We calculated the formation energy, maximum zone-centre phonon frequency without LO shift and bulk modulus of 13 crystals that contain antimony with LDA in CP2K, and the results are listed below.

```
crystal              formation energy (eV/atom)  max. phonon at Γ, no LO shift (cm⁻¹)  bulk modulus (GPa)
GaInSbN (P4/mmm)                           0.55                                261.98               92.52
ZnGeSb2 (I-42d)                            0.02                                228.98               55.40
AlSb2P3 (P-3m1)                           -0.01                                273.15               90.76
GaIn2Sb2P (I-4m2)                         -0.13                                295.12               56.12
AlGaIn2Sb3As (Amm2)                       -0.16                                305.57               53.36
AlIn2Sb2As (P3m1)                         -0.17                                319.08               53.17
InBiSb2Te6 (R3m)                          -0.18                                164.29               41.38
AgBiSbI (R3m)                             -0.19                                155.22               40.85
AlGa2Sb2As (P3m1)                         -0.20                                361.24               59.82
GaIn2SbP2 (P3m1)                          -0.20                                351.79               65.03
Ga3SbAsP (P3m1)                           -0.25                                358.70               69.30
Al3GaSbAs3 (R3m)                          -0.35                                378.61               67.92
Al3SbAs2 (Imm2)                           -0.38                                358.72               67.34
```

No crystal here goes above the formation energy of GaInSbN, which is 0.55 eV/atom, or below that of Al3SbAs2, which is -0.38 eV/atom. As a rule of thumb, the formation energy tends to be lower where the maximum zone-centre phonon frequency without LO shift is higher. There are exceptions.

Not every crystal fits, though. AlSb2P3 has a higher maximum zone-centre phonon frequency without LO shift than AgBiSbI (273.15 cm⁻¹ against 155.22 cm⁻¹), yet a higher formation energy (-0.01 eV/atom against -0.19 eV/atom). GaIn2Sb2P is a further exception. Its maximum zone-centre phonon frequency without LO shift is higher than that of InBiSb2Te6 (295.12 cm⁻¹ against 164.29 cm⁻¹), yet its formation energy is higher than that of InBiSb2Te6 (-0.13 eV/atom against -0.18 eV/atom). The mean formation energy is -0.25 eV/atom among the 6 crystals that contain arsenic, compared with -0.02 eV/atom among the rest.